Computed Fermi velocity and density of states near the Fermi level of crystals of three elements

I calculated the Fermi velocity and density of states near the Fermi level of 16 crystals of three elements with PBEsol, using FLEUR, and collected the results in the following table. For the geometry, structures that had previously been relaxed with PBE were used. The mean atomic mass was not calculated in the runs. It was worked out from the chemical formula.

| crystal | mean Fermi velocity (×10⁵ m/s) | DOS within 0.2 eV of the Fermi level (states/eV per atom) | mean atomic mass (u) |
|---|---|---|---|
| Mn2BrN (R-3m) | 2.6 | 0.604 | 50.95 |
| Co2NiIr (R-3m) | 2.7 | 1.424 | 92.19 |
| Fe2NiPt (P2/m) | 3.1 | 0.889 | 91.37 |
| In2SbP (R-3m) | 7.9 | 0.492 | 95.59 |
| LiMgPd2 (Heusler) | 10.7 | 0.189 | 61.02 |
| Hf2TeN (Pmm2) | 3.6 | 0.485 | 124.65 |
| In2TeC (R-3m) | 7.9 | 0.350 | 92.31 |
| PtMoSi (half-Heusler) | 2.4 | 1.310 | 106.37 |
| MgInAg2 (Heusler) | 13.7 | 0.217 | 88.72 |
| AgInTe2 (R3m) | 3.3 | 0.204 | 119.47 |
| ZrHfSi2 (Cmmm) | 4.4 | 0.476 | 81.47 |
| LiPd2Sb (Heusler) | 7.7 | 0.423 | 85.39 |
| AgHgO (half-Heusler) | 6.4 | 0.260 | 108.15 |
| CoNi2Pt (P4mm) | 2.7 | 1.324 | 92.85 |
| NiRhRu2 (P3m1) | 3.3 | 1.246 | 90.94 |
| TiTaGe2 (Pmm2) | 5.8 | 0.472 | 93.52 |

MgInAg2 had the highest Fermi velocity of all the crystals, 13.7 ×10⁵ m/s, whereas the Fermi velocity of PtMoSi was the lowest, 2.4 ×10⁵ m/s. I found that a higher density of states near the Fermi level usually went together with a lower Fermi velocity. The trend was broken by In2SbP and AgInTe2: although the density of states near the Fermi level of In2SbP (0.492 states/eV per atom) was higher than that of AgInTe2 (0.204 states/eV per atom), its Fermi velocity (7.9 ×10⁵ m/s) was higher than that of AgInTe2 (3.3 ×10⁵ m/s). The mean Fermi velocity was 8.2 ×10⁵ m/s for the 4 crystals that contain indium and 4.6 ×10⁵ m/s for the remaining ones.